Computed density of states near the Fermi level, maximum shift of a host atom, defect formation energy and outward shift of the neighbours of point defects in crystals that contain nitrogen

For 15 point defects in crystals that contain nitrogen we compute the density of states near the Fermi level, maximum shift of a host atom, defect formation energy and outward shift of the neighbours with PBEsol in VASP 6.6.1. The table gives the values.

```
crystal,crystal structure,defect,DOS within 0.4 eV of the Fermi level (states/eV per atom),max. shift of a host atom (Å),defect formation energy (eV),mean outward shift of neighbours (Å)
NbIn3N4,Pm-3m,"Nb-on-In antisite, cell of 32 atoms",0.31,0.3,-3.36,-0.08
ZrHf4N5,R3m,"Hf vacancy (site 2 of 4), cell of 29 atoms",0.31,0.3,3.33,0.25
Al2PN,R-3m,"P-on-Al antisite, cell of 28 atoms",0.19,0.3,0.35,0.17
ZrTiNO,R3m,"Ti vacancy, cell of 27 atoms",0.37,0.2,1.28,0.11
TaNb2CN2,P-6m2,"Nb vacancy, +1.5% biaxial strain in the (0001) plane, cell of 23 atoms",0.33,0.1,4.33,0.13
Zr4HfN5,I4/m,"Zr vacancy, cell of 29 atoms",0.26,0.1,3.01,0.08
AlFe3N4,R3m,"Fe vacancy (site 1 of 3), cell of 31 atoms",0.54,0.1,2.32,0.11
YSc5N6,P-3m1,"N vacancy (site 3 of 3), cell of 35 atoms",0.14,0.1,3.22,0.11
Ti2CN,P4/mmm,"C vacancy, cell of 31 atoms",0.32,0.1,0.76,0.09
TaWN2,P-6m2,"Ta vacancy, cell of 35 atoms",0.29,0.1,0.02,0.07
HfTi2CN2,I4mm,"Ti-on-Hf antisite, cell of 30 atoms",0.32,0.0,0.17,-0.03
HfTiN2,P-6m2,"Ti-on-Hf antisite, cell of 36 atoms",0.30,0.0,0.19,-0.03
Zr4CN,Cmmm,"N-on-C antisite, cell of 24 atoms",0.57,0.0,-2.30,-0.02
Hf5CN4,I4/m,"C-on-N antisite, cell of 30 atoms",0.25,0.0,1.64,-0.02
Zr3Hf3Al2N2,Amm2,"Hf-on-Zr antisite (14-fold site), cell of 30 atoms",0.53,0.0,0.05,-0.02
```

Crystals with a higher defect formation energy mostly have a larger outward shift of the neighbours as well. The Zr vacancy in Zr4HfN5 departs from this tendency. Its defect formation energy is higher than that of the P-on-Al antisite in Al2PN (3.01 eV against 0.35 eV), but its outward shift of the neighbours is smaller (0.08 Å against 0.17 Å). The defect energies refer to neutral defects, with atoms exchanged with the pure elements.